Computed band gaps across crystals that contain lithium

For 15 crystals that contain lithium, the band gaps were calculated with r2SCAN, using Quantum ESPRESSO, and the results are collected in the table. All calculations start from structures that were relaxed earlier with PBEsol. Unlike the other columns, the mean atomic mass needs no calculation. It is fixed by the chemical formula.

| crystal | band gap (eV) | mean atomic mass (u) |
|---|---|---|
| LiAu3 (Cu3Au type) | 0.0 | 149.5 |
| Li2TiTa (Pmm2) | 0.0 | 60.7 |
| CsLiTa2O6 (Fm-3m) | 2.2 | 59.8 |
| LiPd (WC type) | 0.0 | 56.7 |
| LiBrF (I4/mmm) | 0.6 | 35.3 |
| LiZnP (half-Heusler) | 1.6 | 34.4 |
| LiLaTi2O6 (P4/mmm) | 2.6 | 33.8 |
| LiNbO3 (R-3) | 4.4 | 29.6 |
| LiNbO3 (Amm2) | 2.9 | 29.6 |
| LiAgH2O2 (Pm) | 0.2 | 24.8 |
| LiCoO2 (R-3m) | 1.5 | 24.5 |
| LiMgN (Pnma) | 2.9 | 15.1 |
| LiNO2 (Imm2) | 2.4 | 13.2 |
| LiC (zinc blende) | 0.0 | 9.5 |
| LiB (P6_3/mmc) | 0.0 | 8.9 |

With a mean atomic mass of 60.7 u for Li2TiTa and 59.8 u for CsLiTa2O6, the two crystals are almost alike in this respect, yet their band gap differs markedly, 0.0 eV compared with 2.2 eV. Sorting by mean atomic mass does not put the band gap values into any recognisable order. A mean band gap of 2.3 eV is found for the 7 crystals that contain oxygen, compared with 0.6 eV for all others.